**Calculated formation energies for a set of crystals of four elements**

For 14 crystals of four elements, the formation energies given here were obtained from calculations with r2SCAN, performed in GPAW. The column for mean atomic mass is derived from the composition of each crystal rather than from the calculations.

| crystal | structure | formation energy (eV/atom) | mean atomic mass (u) |
|---|---|---|---|
| Ni2PtIrSi4 | Pm | -0.593 | 77 |
| Ta3NbN4O4 | Cm | -2.086 | 63 |
| SrAl2PbO6 | P4/mmm | -2.388 | 44 |
| Zn2SnPbAs4 | Ama2 | -0.187 | 95 |
| SrHfSb2S2 | P4mm | -1.166 | 96 |
| AlIn5As5N | Pm | -0.263 | 82 |
| AgHgAsS3 | Cc | -0.222 | 80 |
| Cs2SnBr2Cl4 | I4/mmm | -1.728 | 76 |
| TiNbW2O8 | Pmmm | -2.467 | 53 |
| La3TiBi2O9 | Cmmm | -2.367 | 68 |
| Ti3WSi2Ge2 | Pm | -0.310 | 66 |
| Hg3Pb3Se4S2 | P4mm | -0.379 | 134 |
| ZrTiPb2O6 | P4/mmm | -2.569 | 65 |
| Ti4TaW3C4 | Cm | -0.502 | 81 |

Crystals with a higher formation energy generally have a higher mean atomic mass as well, although the relation is not strict. One deviation concerns AgHgAsS3 and SrHfSb2S2. The formation energy is higher for AgHgAsS3, at -0.222 eV/atom against -1.166 eV/atom, but the mean atomic mass of AgHgAsS3, 80 u, is lower than that of SrHfSb2S2, 96 u.

A further exception is found for Ti3WSi2Ge2 and Ni2PtIrSi4: Ti3WSi2Ge2 has the higher formation energy of the two (-0.310 eV/atom against -0.593 eV/atom), yet its mean atomic mass of 66 u is lower than that of Ni2PtIrSi4 (77 u). Among the crystals in the table, Zn2SnPbAs4 has the highest formation energy, at -0.187 eV/atom, and ZrTiPb2O6 has the lowest formation energy, at -2.569 eV/atom. The 5 crystals that contain oxygen have a mean formation energy of -2.375 eV/atom, while the remaining crystals have a mean of -0.594 eV/atom.